## Crystals of space group Cmcm: density and volume per atom

Using LAMMPS with rigid-ion Morse, we computed the density and volume per atom of 17 crystals of space group Cmcm. The table summarizes the results. Mean atomic mass is set by the formula alone and is not a calculated quantity.

```
crystal	mean atomic mass (u)	density (g/cm³)	volume per atom (Å³)
SrZrO3	45.4	5.352	14.1
Al2O3	20.4	4.159	8.1
SrCaTi2O6	31.9	4.538	11.7
CaTiO3	27.2	4.009	11.3
MgGeO3	29.0	5.123	9.4
Li4GeO4	18.3	3.093	9.8
ZnSn2O5	47.8	6.170	12.9
CaZrO3	35.9	4.517	13.2
CaSn2O5	44.7	5.216	14.2
SrZnO2	46.2	5.506	13.9
BaZnO2	58.7	6.291	15.5
Sr3Sn2O7	51.0	5.896	14.4
MgTi2O5	25.0	3.564	11.7
TiSiO4	23.3	3.522	11.0
Li4TiO4	15.5	2.543	10.1
MgCr2O4	27.5	4.778	9.5
BaSrZr2O6	50.3	5.760	14.5
```

The largest volume per atom in the table belongs to BaZnO2 (15.5 Å³), the smallest to Al2O3 (8.1 Å³). Broadly, a larger volume per atom goes with a higher mean atomic mass in this set. Compare TiSiO4 and MgGeO3: TiSiO4 has the larger volume per atom, 11.0 Å³ against 9.4 Å³, yet its mean atomic mass of 23.3 u is lower than the 29.0 u found for MgGeO3. The 3 crystals that contain zinc have a mean volume per atom of 14.1 Å³, the others 11.6 Å³.